Computed values of volume per atom and formation energy for crystals of space group P-6m2

The following values of volume per atom and formation energy were computed for 17 crystals of space group P-6m2. All calculations were performed with PBE in SIESTA.

| crystal | volume per atom (Å³) | formation energy (eV/atom) |
|---|---|---|
| VMo2N3 | 9.69 | -0.829 |
| NbMoN2 | 10.59 | -0.796 |
| TaNb2CN2 | 11.18 | -1.019 |
| HfVNi6 | 12.04 | -0.340 |
| Mn6AuIr | 12.06 | 0.023 |
| Al3Cu3Ir2 | 14.88 | -0.328 |
| TiNbCu2 | 14.99 | 0.182 |
| TaNb2P3 | 16.05 | -1.008 |
| Al7Ag | 16.70 | 0.019 |
| InPd4 | 16.83 | -0.061 |
| ZrTiGe2 | 18.30 | -0.410 |
| CdNi2Pb | 18.31 | 0.101 |
| CuPd2Sn | 18.69 | -0.076 |
| La2Be3P4 | 22.21 | -0.640 |
| La2Ni2I | 26.38 | -0.742 |
| Na8InHg3Pb4 | 29.17 | -0.258 |
| BaInPt | 30.39 | -0.666 |

For the crystals listed here, the formation energy cannot be predicted from the volume per atom in any clear way. A mean volume per atom of 25.46 Å³ is obtained for the 3 crystals that contain indium, and one of 15.86 Å³ for the rest.

Volumes calculated with PBE are usually slightly larger than measured ones, so the densities come out slightly too low.